# Point defects in crystals that contain nitrogen: calculated outward shift of the neighbours, defect formation energy, maximum shift of a host atom and density of states near the Fermi level

Here are the outward shift of the neighbours, defect formation energy, maximum shift of a host atom and density of states near the Fermi level I calculated for 20 point defects in crystals that contain nitrogen, using PBE as implemented in the unnamed plane-wave code.

| crystal | crystal structure | defect | mean outward shift of neighbours (Å) | defect formation energy (eV) | max. shift of a host atom (Å) | DOS within 0.4 eV of the Fermi level (states/eV per atom) |
|---|---|---|---|---|---|---|
| Zr2CN | P4/mmm | Zr vacancy (next to 5 C and 1 N), cell of 47 atoms | 0.09 | 7.075 | 0.2 | 0.27 |
| Hf2Ti4C3N3 | C2 | Ti vacancy (site 1 of 2), cell of 35 atoms | 0.11 | 5.184 | 0.2 | 0.23 |
| Ta2NbN3 | P-6 | Ta vacancy (3-fold site), cell of 35 atoms | 0.04 | 4.490 | 0.0 | 0.22 |
| Ta2Nb3N5 | P-6m2 | Nb vacancy (site 1 of 2), cell of 39 atoms | 0.08 | 3.559 | 0.2 | 0.24 |
| Zr2Ti3N5 | R-3m | Ti vacancy (site 1 of 2), cell of 39 atoms | 0.09 | 3.502 | 0.1 | 0.36 |
| TiNb3N4 | P-6m2 | Nb vacancy (site 2 of 2), cell of 31 atoms | 0.10 | 3.432 | 0.2 | 0.38 |
| Zr3TiN4 | P4/mmm | Zr vacancy (site 2 of 2), +0.75% biaxial strain in the (001) plane, cell of 31 atoms | 0.05 | 3.163 | 0.2 | 0.31 |
| Zr2Hf4C3N3 | Cm | N vacancy (site 3 of 3), cell of 23 atoms | 0.04 | 2.936 | 0.0 | 0.24 |
| Hf2TiNb3N6 | P3m1 | N vacancy (site 3 of 6), cell of 47 atoms | 0.00 | 2.641 | 0.1 | 0.38 |
| Ti2N | P4_2/mnm | Ti vacancy, cell of 23 atoms | 0.03 | 1.712 | 0.1 | 0.63 |
| Zr5C2N3 | R-3m | C-on-N antisite (site 2 of 2), cell of 40 atoms | −0.01 | 1.395 | 0.0 | 0.26 |
| Hf2TiCN2 | I4/mmm | C vacancy, cell of 29 atoms | 0.10 | 1.393 | 0.1 | 0.31 |
| WN | wurtzite | N vacancy, cell of 35 atoms | −0.10 | 1.333 | 0.2 | 0.67 |
| Ta4Co2N | Fd-3m | Ta-on-Co antisite, cell of 28 atoms | 0.02 | 1.126 | 0.3 | 0.89 |
| ZrTiN2 | R-3m | Ti-on-Zr antisite, cell of 32 atoms | −0.06 | 0.126 | 0.1 | 0.40 |
| TaNbVN3 | Amm2 | V-on-Ta antisite, cell of 30 atoms | −0.02 | 0.043 | 0.0 | 0.17 |
| ZrTi2N3 | I4/mmm | Ti-on-Zr antisite, cell of 30 atoms | −0.06 | −0.084 | 0.1 | 0.43 |
| TaW2Mo2N5 | P-6m2 | N vacancy (next to 6 W), cell of 39 atoms | −0.04 | −0.239 | 0.1 | 0.45 |
| WMoN2 | P6_3/mmc | Mo-on-W antisite, +0.75% biaxial strain in the (0001) plane, cell of 32 atoms | 0.01 | −0.562 | 0.0 | 0.43 |
| W6MoN7 | Cm | W vacancy (site 3 of 6), cell of 41 atoms | 0.03 | −3.016 | 0.1 | 0.44 |

The outward shift of the neighbours ranges from −0.10 Å for the N vacancy in WN up to 0.11 Å for the Ti vacancy in Hf2Ti4C3N3. The defect formation energy follows the outward shift of the neighbours fairly well, in the sense that crystals whose outward shift of the neighbours is larger mostly have a higher defect formation energy too. The W vacancy in W6MoN7 and the N vacancy in WN go against the trend. With an outward shift of the neighbours of 0.03 Å, the W vacancy in W6MoN7 lies above the N vacancy in WN at −0.10 Å, while its defect formation energy is lower, at −3.016 eV against 1.333 eV.